### Maximum gap near the Fermi level, maximum atomic spin moment and defect formation energy for a set of hydrogen interstitials

Using the unnamed code with r2SCAN, we calculated the maximum gap near the Fermi level, maximum atomic spin moment and defect formation energy of 14 hydrogen interstitials. The results are tabulated here.

| crystal | crystal structure | defect | max. gap near the Fermi level (eV) | max. spin moment of an atom (μB) | defect formation energy (eV) |
|---|---|---|---|---|---|
| LuScSi2O7 | C2 | H interstitial, cell of 34 atoms | 5.357 | 0.29 | 3.08 |
| ScAlO3 | R3c | H interstitial, cell of 71 atoms | 5.280 | 0.09 | 3.60 |
| K6Si2O7 | P2_1/c | H interstitial, cell of 31 atoms | 3.269 | 0.07 | 2.22 |
| LaYGeO5 | Pc | H interstitial, cell of 33 atoms | 2.587 | 0.13 | 2.12 |
| Y2O3 | R-3c | H interstitial, cell of 31 atoms | 2.119 | 0.41 | 2.36 |
| CsAgC2 | P4_2/mmc | H interstitial, cell of 33 atoms | 2.026 | 0.22 | 1.14 |
| GeSiC2 | P3m1 | H interstitial, cell of 37 atoms | 1.774 | 0.07 | 3.27 |
| C | P6_3/mmc | H interstitial, cell of 73 atoms | 1.707 | 0.14 | 5.23 |
| Cs2MnTe2 | Ibam | H interstitial, cell of 31 atoms | 1.599 | 4.35 | 1.06 |
| Rb2MnS2 | Ibam | H interstitial, cell of 31 atoms | 1.484 | 4.22 | 1.10 |
| MnS | R-3m | H interstitial, cell of 29 atoms | 1.414 | 4.30 | 2.02 |
| CsHgF3 | P4/mmm | H interstitial, +2% biaxial strain in the (001) plane, cell of 31 atoms | 1.079 | 0.71 | 2.53 |
| BaMn2Sb2 | I4/mmm | H interstitial, cell of 26 atoms | 0.285 | 4.16 | 0.70 |
| CrCuS2 | R3m | H interstitial, cell of 29 atoms | 0.217 | 2.79 | 1.01 |

Across the set, maximum gap near the Fermi level spans 0.217 eV (the H interstitial in CrCuS2) to 5.357 eV (the H interstitial in LuScSi2O7). Crystals with a larger maximum gap near the Fermi level tend to have a smaller maximum atomic spin moment. This does not hold for the H interstitial in LuScSi2O7 and the H interstitial in GeSiC2: the H interstitial in LuScSi2O7 has the larger maximum gap near the Fermi level (5.357 eV against 1.774 eV), but its maximum atomic spin moment is larger (0.29 μB against 0.07 μB).

The defects considered are neutral. Their energies are given for atoms exchanged with the pure elements.